# Crystals of space group P3m1: minimum direct gaps

This table gives the minimum direct gaps of 8 crystals of space group P3m1. The figures were calculated, using PBEsol+D3(BJ) within GPAW 26.7.0. Note for reference: the atomic positions and cells were relaxed with r2SCAN before these calculations were run. Bear in mind that the mean atomic mass is a property of the formula alone and not an output of the calculations.

| crystal | minimum direct gap (eV) | mean atomic mass (u) |
|---|---|---|
| Ga6As5P | 0.61 | 68.66 |
| MgBeSe2 | 2.48 | 47.81 |
| Cd5HgSe3S3 | 0.29 | 91.31 |
| Al2InP3 | 1.84 | 43.62 |
| Al6As5P | 1.70 | 47.29 |
| MgHg2S3 | 0.18 | 86.94 |
| LaLuO3 | 4.28 | 72.38 |
| AlBN2 | 5.11 | 16.45 |

The mean atomic mass and the minimum direct gap tend to move in opposite directions: a higher mean atomic mass mostly goes with a smaller minimum direct gap. One case running against this is LaLuO3, whose mean atomic mass (72.38 u) exceeds that of Al6As5P (47.29 u) while its minimum direct gap (4.28 eV) is larger than that of Al6As5P (1.70 eV). The minimum direct gap ranges from 0.18 eV for MgHg2S3 up to 5.11 eV for AlBN2.